## Crystals of space group P4/nmm: elastic constant C13, band gap and mean nearest-neighbour distance

Below are the elastic constant C13, band gap and mean nearest-neighbour distance of 7 crystals of space group P4/nmm, all calculated in the unnamed code at the PBE+D3(BJ) level.

| crystal | C13 (GPa) | band gap (eV) | mean nearest-neighbour distance (Å) |
|---|---|---|---|
| PbO | 15.5 | 1.27 | 2.3406 |
| LuBiS2O | 37.6 | 0.85 | 2.4499 |
| ZnSe | 19.5 | 1.56 | 2.5161 |
| YIO | 12.8 | 3.43 | 2.6119 |
| CdSe | 25.2 | 0.79 | 2.7296 |
| LaBiTe2O | 33.2 | 0.52 | 2.7307 |
| LaIO | 18.0 | 3.17 | 2.7488 |

The elastic constant C13 is highest for LuBiS2O, at 37.6 GPa, and lowest for YIO, at 12.8 GPa. Crystals with a higher elastic constant C13 mostly have a smaller band gap. Compare LuBiS2O and CdSe: the elastic constant C13 is 37.6 GPa against 25.2 GPa, so higher for LuBiS2O, but the band gap of LuBiS2O, 0.85 eV, is larger than the 0.79 eV of CdSe.